Crystals that contain lead with their computed maximum zone-centre phonon frequency without LO shift, Young's modulus and mean nearest-neighbour distance

We calculated the maximum zone-centre phonon frequency without LO shift, Young's modulus and mean nearest-neighbour distance for 14 crystals that contain lead using MACE-MPA-0 in MACE 0.3.16, and the results are gathered in the table.

\begin{tabular}{lrrrr}
\hline
crystal & structure & max. phonon at Γ, no LO shift (cm⁻¹) & Young's modulus (GPa) & mean nearest-neighbour distance (Å) \\
\hline
InPb2N & P6\_3/mmc & 172.34 & 28.66 & 2.78 \\
GeSn2Pb3 & Cm & 177.55 & 22.85 & 2.78 \\
Sn3PbS4 & R-3m & 227.54 & 57.88 & 2.94 \\
MgPb6Se7 & R-3m & 228.63 & 55.53 & 3.04 \\
Ge7Sn2Pb3 & P3m1 & 236.98 & 36.31 & 2.63 \\
Pb2SO & R-3m & 265.15 & 26.69 & 2.76 \\
Si3Ge4Pb & P-4m2 & 305.49 & 65.73 & 2.46 \\
MgPt6PbO8 & Pm-3 & 525.51 & 165.35 & 2.13 \\
LiPbIO & C2/m & 539.10 & 18.29 & 2.20 \\
NaLaPb2O6 & P4/mmm & 600.16 & 131.53 & 2.29 \\
SrSc4PbO8 & Amm2 & 600.22 & 167.73 & 2.16 \\
Si4SnPbC4 & Imm2 & 716.66 & 126.57 & 2.04 \\
ZrHfPb2O6 & R3m & 755.14 & 149.26 & 2.13 \\
CdSi2PbO7 & C2 & 1037.50 & 127.80 & 1.75 \\
\hline
\end{tabular}

- There is a general tendency for a larger mean nearest-neighbour distance to go with a lower maximum zone-centre phonon frequency without LO shift. Do not expect it to hold for every pair.
- The trend does not hold for MgPb6Se7 compared with InPb2N. Although MgPb6Se7 has the larger mean nearest-neighbour distance, 3.04 Å against 2.78 Å, its maximum zone-centre phonon frequency without LO shift of 228.63 cm⁻¹ is higher than the 172.34 cm⁻¹ of InPb2N.
- At 3.04 Å, MgPb6Se7 tops the table in mean nearest-neighbour distance, while CdSi2PbO7 sits at the bottom with 1.75 Å.